We report here the work function and energy above the bulk of 9 sheets that contain hafnium, each calculated with rVV10 in the unnamed plane-wave code.

| crystal | form | work function (eV) | energy above the bulk (J/m²) |
|---|---|---|---|
| Hf2Te3S | single layer | 4.878 | 0.321 |
| Hf3TiTe8 | 2 layers | 4.972 | 0.395 |
| ZrHfTe2Se2 | single layer | 5.068 | 0.393 |
| Hf3TaSe6S2 | single layer | 5.081 | 0.414 |
| HfTi2Se6 | 2 layers | 5.432 | 0.441 |
| HfTiSe4 | 3 layers | 5.472 | 0.432 |
| HfSnTe2Se2 | 2 layers | 5.583 | 0.363 |
| ZrHfV2Se8 | 2 layers | 5.605 | 0.449 |
| HfTaNb2S8 | single layer | 5.625 | 0.456 |

Of all entries, HfTaNb2S8 has the highest energy above the bulk (0.456 J/m²) and Hf2Te3S the lowest (0.321 J/m²). Crystals with a larger work function tend to have a higher energy above the bulk as well. For HfSnTe2Se2 and Hf3TaSe6S2, the trend does not hold: the work function is 5.583 eV for HfSnTe2Se2 and 5.081 eV for Hf3TaSe6S2, whereas the energy above the bulk is 0.363 J/m² and 0.414 J/m², respectively, so the energy above the bulk of HfSnTe2Se2 is lower. For the 4 entries that contain tellurium, the mean energy above the bulk is 0.368 J/m², against 0.438 J/m² for the others. The work function hardly distinguishes HfSnTe2Se2 (5.583 eV) from ZrHfV2Se8 (5.605 eV), but the energy above the bulk does, at 0.363 J/m² and 0.449 J/m².